## Calculated maximum zone-centre phonon frequency without LO shift, mean nearest-neighbour distance and Young's modulus of crystals of three elements

I've put the maximum zone-centre phonon frequency without LO shift, mean nearest-neighbour distance and Young's modulus of 8 crystals of three elements into the table below. The figures come from SevenNet-l3i5 calculations run in SevenNet 0.13.0.

| crystal | structure | max. phonon at Γ, no LO shift (cm⁻¹) | mean nearest-neighbour distance (Å) | Young's modulus (GPa) |
|---|---|---|---|---|
| HfV3O8 | Immm | 802.0 | 1.9312 | 230.52 |
| HfTa3O8 | Immm | 657.6 | 2.0437 | 192.01 |
| TiIr3O8 | C2/m | 708.4 | 1.9836 | 191.79 |
| V3WO8 | Cmmm | 820.0 | 1.9543 | 191.66 |
| V2FeRu | P4/mmm | 290.2 | 2.5370 | 148.22 |
| Al10WMo | P312 | 338.7 | 2.7487 | 94.05 |
| Na3AgO3 | P4_2/mnm | 545.3 | 2.1512 | 30.95 |
| BaTiSe3 | P3m1 | 257.6 | 2.7607 | 27.04 |

Broadly, the higher the maximum zone-centre phonon frequency without LO shift, the smaller the mean nearest-neighbour distance, though the rule is not strict. The trend breaks down for V3WO8 and HfV3O8. Although V3WO8 has the higher maximum zone-centre phonon frequency without LO shift of the two (820.0 cm⁻¹ and 802.0 cm⁻¹), its mean nearest-neighbour distance is larger than that of HfV3O8 (1.9543 Å and 1.9312 Å).

Split the table into the 5 crystals that contain oxygen and the rest, and the mean maximum zone-centre phonon frequency without LO shift is 706.7 cm⁻¹ in the first group and 295.5 cm⁻¹ in the second. The maximum zone-centre phonon frequency without LO shift ranges from 257.6 cm⁻¹ for BaTiSe3 up to 820.0 cm⁻¹ for V3WO8.